### Crystals that contain molybdenum: calculated volume per atom and density

The following table reports calculated values of the volume per atom and density for 14 crystals that contain molybdenum, obtained at the OFR2 level in VASP 6.6.1. The column of mean atomic masses derives from the formulas and not from the calculations.

```
crystal      structure  volume per atom (Å³)  density (g/cm³)  mean atomic mass (u)
Mo3Si            Pm-3n                  14.5             9.07                 78.98
V2FeMo         Heusler                  12.7             8.28                 63.42
IrMo7             Pm-3                  15.4            11.64                107.98
Nb2Cr3Mo          R-3m                  14.3             8.44                 72.96
WMo             P4/nmm                  15.6            14.89                139.90
WMo             P4/mmm                  15.6            14.89                139.90
NbMo2      cubic Laves                  16.9             9.35                 94.94
HfTi2MoN4         Pmm2                  10.0             8.81                 53.28
Nb2CrMo3          R-3m                  16.0             9.08                 87.61
WMoN2             Pmm2                  10.1            12.62                 76.95
WMo          CsCl type                  15.6            14.89                139.90
Mo2AsN            Pmm2                  13.1             8.92                 70.21
HfMoSi            Ima2                  16.1            10.42                100.84
Mo2AsP            Pmm2                  15.2             8.14                 74.45
```

A mean density of 14.32 g/cm³ is found for the 4 crystals that contain tungsten, whereas the others reach an average of 9.21 g/cm³. In most of these crystals a higher mean atomic mass is matched by a higher density, although this holds as a tendency rather than a rule. A counterexample is provided by NbMo2, whose mean atomic mass is higher than that of WMoN2 (94.94 u against 76.95 u) while its density is lower (9.35 g/cm³ against 12.62 g/cm³). That NbMo2 is less dense than WMoN2 even though its atoms are heavier is due to the room they take up, with a volume per atom of 16.9 Å³ compared with 10.1 Å³ for WMoN2.